The table below lists the ionisation energy and band gap of 17 films that contain aluminium, all calculated with PBE in the unnamed code.

```
crystal           crystal structure                     film  ionisation energy (eV)  band gap (eV)
AlBAs2(11-20)                   R3m                   16.7 Å                   4.655          0.274
Al2GaAs2P(010)                   Cm                    6.0 Å                   5.364          0.408
AlInAs2(11-20)                  R3m                    6.3 Å                   5.161          0.500
Al2PN(110)                        –    8 Å, N at the surface                   4.955          0.542
AlInSbAs(11-20)                P3m1                    6.6 Å                   5.079          0.772
Al2Ga2AsN3(010)                  Cm                    5.1 Å                   5.213          1.136
ZnAlInO4(11-20)                 R3m                    4.9 Å                   5.709          1.248
TaAlN2O(010)                     Cc                    9.2 Å                   5.066          1.325
Al9As2PN6(100)                    –   10 Å, P at the surface                   5.169          1.329
Al9SbAs2N6(100)                   –  10 Å, Sb at the surface                   5.125          1.338
YAl6In2N9(11-20)                  –   10 Å, Y at the surface                   4.007          1.454
AlInO3(11-20)                   R3c                   10.4 Å                   6.596          1.758
MgAlInO4(11-20)                 R3m                    6.6 Å                   5.841          1.812
AlGa4P5(100)                   Imm2                    3.9 Å                   5.697          2.012
AlGaO3(100)                    C2/m                   17.9 Å                   7.066          3.091
Al2O3(10-11)                   R-3c                    7.9 Å                   7.322          3.703
ScAlO3(11-20)                   R3c                    5.1 Å                   6.417          3.849
```

The ionisation energy and the band gap broadly rise together: a higher ionisation energy usually comes with a larger band gap. Al2GaAs2P(010) and YAl6In2N9(11-20) run against this tendency. Although the ionisation energy of Al2GaAs2P(010) is higher, 5.364 eV as against 4.007 eV, its band gap (0.408 eV) is smaller than that of YAl6In2N9(11-20) (1.454 eV).

At one end of the range sits ScAlO3(11-20), whose band gap is 3.849 eV, and at the other end sits AlBAs2(11-20), with 0.274 eV. Taken as a group, the 7 crystals that contain oxygen average 2.398 eV in band gap, against 0.977 eV for all other entries.